# Computed volume per atom, lattice parameter c and density for a set of crystals of space group R-3m that contain silicon

What follows is a table of volume per atom, lattice parameter c and density for 6 crystals of space group R-3m that contain silicon, computed with SIESTA 5.4.2 at the vdW-DF-cx level. No calculation is needed for the mean atomic mass, which is obtained from the composition given by the formula.

| crystal | volume per atom (Å³) | c (Å) | mean atomic mass (u) | density (g/cm³) |
|---|---|---|---|---|
| CoNiSi4 | 13.0 | 18.648 | 38 | 4.9 |
| NiRuSi4 | 14.2 | 19.592 | 45 | 5.3 |
| CoRuSi4 | 13.9 | 20.541 | 45 | 5.4 |
| Nb2NiRuSi2 | 16.3 | 21.759 | 67 | 6.8 |
| Nb2CoNiSi2 | 15.2 | 22.097 | 60 | 6.5 |
| Nb2NiIrSi2 | 16.4 | 22.564 | 82 | 8.3 |

Of all entries, Nb2NiIrSi2 has the largest volume per atom, at 16.4 Å³, while CoNiSi4 has the smallest volume per atom, at 13.0 Å³. Looking at the mean atomic mass and the volume per atom side by side, the two tend to increase together: a higher mean atomic mass mostly comes with a larger volume per atom. The mean volume per atom is 16.0 Å³ among the 3 crystals that contain niobium and 13.7 Å³ among the rest.

Calculations of this kind do not show whether all of these crystals can actually be made, and some of them exist only on paper.